# Crystals that contain selenium, formation energy and volume per atom

For 14 crystals that contain selenium we now have formation energy and volume per atom, calculated at the PBE level in GPAW. They are all in the table.

| crystal | structure | formation energy (eV/atom) | volume per atom (Å³) |
|---|---|---|---|
| CdPb2Te2Se | I4mm | -0.39 | 31.272 |
| Sn2TeSe | R-3m | -0.35 | 30.085 |
| SnBiSbSe4 | I-4m2 | -0.26 | 29.080 |
| Li4Y3GaSe8 | R3m | -1.27 | 28.433 |
| Pb4SeS3 | P2/c | -0.55 | 27.718 |
| Cd2HgSeS2 | Imm2 | -0.50 | 27.464 |
| Na4Bi3SbSe8 | R-3m | -0.71 | 27.174 |
| Hg2TeSe | R-3m | -0.06 | 26.679 |
| ZnPbSeS | P6_3mc | -0.54 | 26.456 |
| Ag2Au2TeSe | Amm2 | 0.00 | 26.314 |
| InCuSe2 | Amm2 | -0.39 | 25.495 |
| TaVTeSe7 | P1 | -0.42 | 23.327 |
| AlCuSe2 | I-42d | -0.63 | 22.311 |
| TiMoSe2 | P-3m1 | -0.53 | 16.975 |

Volume per atom and formation energy look unrelated in this set, at least as far as we can tell from the table. For ZnPbSeS and Ag2Au2TeSe the volume per atom is close, 26.456 Å³ against 26.314 Å³. The formation energy is not: -0.54 eV/atom against 0.00 eV/atom.